The table lists the Poisson's ratio, longitudinal speed of sound and transverse speed of sound of 11 crystals of space group Imm2. All values were calculated with PET-OMAD-S in UPET 0.3.1.

```
crystal,Poisson's ratio,longitudinal speed of sound (km/s),transverse speed of sound (km/s)
Cd2HgSe2S,0.37,3.414,1.528
GaIn4As5,0.29,4.015,2.176
In2AsP,0.30,4.127,2.187
AlGaInAs3,0.29,4.542,2.481
BaSrLi2P2,0.20,4.775,2.919
Cu4Au3,0.39,3.746,1.579
Mg3SeS2,0.37,5.371,2.467
AlB4Sb3As2,0.24,5.711,3.342
In5Sb3As2,0.30,3.655,1.968
AlB4As5,0.21,6.777,4.101
SiGe,0.28,5.654,3.114
```

The highest longitudinal speed of sound in the table belonged to AlB4As5 (6.777 km/s), the lowest to Cd2HgSe2S (3.414 km/s). Where the transverse speed of sound was higher, the longitudinal speed of sound was mostly higher too.

An example that did not follow was AlGaInAs3 against Mg3SeS2. The transverse speed of sound was 2.481 km/s for AlGaInAs3 and 2.467 km/s for Mg3SeS2, yet the longitudinal speed of sound of AlGaInAs3 (4.542 km/s) was lower than that of Mg3SeS2 (5.371 km/s). Of the crystals in the table, 3 contain aluminium. Their mean longitudinal speed of sound was 5.677 km/s, against 4.345 km/s for the others.